## Transverse speed of sound and Young's modulus of crystals of two elements

I calculated the transverse speed of sound and Young's modulus of 12 crystals of two elements with optB86b-vdW, running VASP, and set out the values in the table below.

| crystal | structure | transverse speed of sound (km/s) | Young's modulus (GPa) |
|---|---|---|---|
| CdTe | zinc blende | 1.49 | 34 |
| InSb | zinc blende | 1.84 | 49 |
| SnBi | rock salt | 1.62 | 59 |
| GaSb | zinc blende | 2.30 | 72 |
| PbS | rock salt | 2.07 | 83 |
| Al2Ru | antifluorite | 2.80 | 110 |
| Al2Ni | antifluorite | 3.59 | 138 |
| Al2Cu | antifluorite | 3.71 | 141 |
| TaC | zinc blende | 2.64 | 215 |
| CrN | I4/mmm | 4.82 | 372 |
| HfN | rock salt | 3.44 | 413 |
| SiC | zinc blende | 7.63 | 432 |

By and large, Young's modulus and transverse speed of sound move in the same direction in this table. I note an exception in TaC and Al2Ni. Although TaC has a higher Young's modulus (215 GPa) than Al2Ni (138 GPa), its transverse speed of sound of 2.64 km/s is lower than the 3.59 km/s found for Al2Ni. No crystal in the table exceeds SiC in Young's modulus (432 GPa), and none falls below CdTe (34 GPa).